### Calculated density and lattice parameter a of crystals of space group R-3m that contain silicon

Calculations with LAK in VASP 6.6.1 supply the density and lattice parameter a of 11 crystals of space group R-3m that contain silicon, and these values make up the table below. The column of mean atomic masses is derived from the formulas and not from the calculations.

| crystal | density (g/cm³) | a (Å) | mean atomic mass (u) |
|---|---|---|---|
| TiTaSi2 | 6.97 | 3.6301 | 71.25 |
| ZrSiO4 | 5.26 | 3.6253 | 30.55 |
| SiGe | 3.79 | 3.9640 | 50.36 |
| HfTaSi2 | 9.45 | 3.7135 | 103.90 |
| SiC | 3.01 | 3.0957 | 20.05 |
| TiVSi2 | 4.11 | 3.5170 | 38.74 |
| Hf2SiC | 10.50 | 3.3188 | 99.27 |
| CoNi4Si10 | 4.87 | 3.8121 | 38.30 |
| Ta2SiC | 11.70 | 3.1489 | 100.50 |
| LuSiO | 7.30 | 3.7476 | 73.02 |
| HfSiO4 | 7.96 | 3.5735 | 45.10 |

In this table, the density and the lattice parameter a show no clear relation to each other. Among these crystals, SiGe has the largest lattice parameter a and SiC the smallest. If we separate the 3 crystals that contain carbon from the rest, we find a mean lattice parameter a of 3.1878 Å for them and of 3.6979 Å for the others.